For 13 point defects in crystals that contain rubidium, we calculated the change in volume per atom and distance to the site's neighbours using MACE-MPA-0+D3(BJ) as implemented in MACE 0.3.16, and the results are collected here.

| crystal | crystal structure | defect | change in volume (%) | mean distance to neighbours (Å) |
|---|---|---|---|---|
| Rb2MoO4 | C2/m | S-doped, cell of 28 atoms | 3.963 | 2.2242 |
| RbAlF4 | P4/mbm | Zn-doped, cell of 24 atoms | 3.816 | 1.9939 |
| Rb3InS3 | C2/m | Pb-doped, cell of 28 atoms | 2.461 | 2.7031 |
| CsRbIBr | P4/mmm | S-doped, cell of 32 atoms | 1.617 | 3.3536 |
| RbMgF3 | cubic perovskite | 25% Sr | 0.811 | 2.7876 |
| Rb2IBr | P4/mmm | Se-doped, cell of 32 atoms | 0.787 | 3.3506 |
| RbLaTiO4 | I4mm | N-doped, cell of 35 atoms | 0.730 | 1.7625 |
| RbScO2 | P6_3/mmc | 12.5% Ca, −4.5% biaxial strain in the (0001) plane | 0.451 | 2.2577 |
| Cs3RbI2Br2 | R-3m | S-doped, cell of 32 atoms | −0.066 | 3.4482 |
| RbMgH3 | cubic perovskite | Ba-doped, cell of 40 atoms | −0.186 | 2.7823 |
| CsRbLiInCl6 | F-43m | Ti-doped, cell of 40 atoms | −0.973 | 2.4005 |
| Rb2NiTe2 | Immm | P-doped, cell of 35 atoms | −1.365 | 2.2190 |
| RbKIBr | P4/mmm | 25% Ba | −3.106 | 3.3735 |

We find no clear connection between the change in volume per atom and the distance to the site's neighbours in this set. Among these crystals, S-doped Cs3RbI2Br2 has the largest distance to the site's neighbours (3.4482 Å) and N-doped RbLaTiO4 the smallest (1.7625 Å). For the 4 crystals that contain bromine, the distance to the site's neighbours averages 3.3815 Å. The other crystals average 2.3479 Å.